Crystals of space group P6_3/mmc compared by minimum optical phonon frequency, maximum zone-centre phonon frequency without LO shift and volume per atom

For 11 crystals of space group P6_3/mmc we have calculated the minimum optical phonon frequency, maximum zone-centre phonon frequency without LO shift and volume per atom with MACE-MPA-0, using MACE, and the results are collected in the following table.

| crystal | min. optical phonon at Γ (cm⁻¹) | max. phonon at Γ, no LO shift (cm⁻¹) | volume per atom (Å³) |
|---|---|---|---|
| Li2SiPb | -92.50 | 331.09 | 22.9 |
| CaAgAs | -46.10 | 201.18 | 22.7 |
| InHgO2 | -83.10 | 476.23 | 16.6 |
| AgSi3 | -58.68 | 199.64 | 16.3 |
| BaPdO3 | -76.29 | 544.95 | 15.4 |
| TiP | 126.68 | 349.76 | 15.4 |
| In2Cd2O5 | 20.72 | 546.29 | 15.3 |
| InCuO2 | 32.97 | 637.87 | 14.4 |
| Rh | 94.00 | 225.80 | 14.1 |
| Ta3VC2 | 26.37 | 647.34 | 13.4 |
| Cr2AlB | 100.91 | 615.48 | 11.5 |

We can see a general tendency here: where the minimum optical phonon frequency is higher, the volume per atom is mostly smaller. TiP is one case that doesn't fit. Its minimum optical phonon frequency of 126.68 cm⁻¹ is higher than the 26.37 cm⁻¹ of Ta3VC2. Its volume per atom of 15.4 Å³ is larger than the 13.4 Å³ of Ta3VC2. The volume per atom ranges from 11.5 Å³ for Cr2AlB up to 22.9 Å³ for Li2SiPb. A negative phonon frequency in this table is the conventional way of writing an imaginary one, so its presence indicates that the structure, as given, is not stable.